# Computed density and mean nearest-neighbour distance of selected crystals of space group P2_1/m

For 12 crystals of space group P2_1/m, the density and mean nearest-neighbour distance were calculated with VASP 6.6.1 at the PBE level. The results are given in the table. The mean atomic mass is not a result of the calculations but follows directly from the chemical formula.

```
crystal     density (g/cm³)  mean atomic mass (u)  mean nearest-neighbour distance (Å)
TiPdSi2                5.76                    53                                2.438
PdIrSi2                9.91                    89                                2.429
PbSO3                  6.18                    57                                1.759
Nb2Se3                 6.83                    85                                2.588
CoNiB2                 7.29                    35                                1.953
GeSn2As4               4.58                    87                                2.581
SnPb2S3                6.56                   105                                2.872
In5S5Cl                4.61                    70                                2.659
WMo                   14.53                   140                                2.746
ZrHfNbN3               9.70                    67                                2.219
GeSn2Te2Se             6.05                   107                                2.933
HfTiSi2                7.28                    71                                2.537
```

- A tendency is observed for the mean nearest-neighbour distance to be larger where the mean atomic mass is higher.
- Not every pair fits. For PdIrSi2 the mean atomic mass is 89 u and the mean nearest-neighbour distance is 2.429 Å. For In5S5Cl they are 70 u and 2.659 Å. The mean nearest-neighbour distance of PdIrSi2 is smaller, although its mean atomic mass is higher.
- Of all entries, GeSn2Te2Se has the largest mean nearest-neighbour distance and PbSO3 the smallest, with 2.933 Å and 1.759 Å respectively.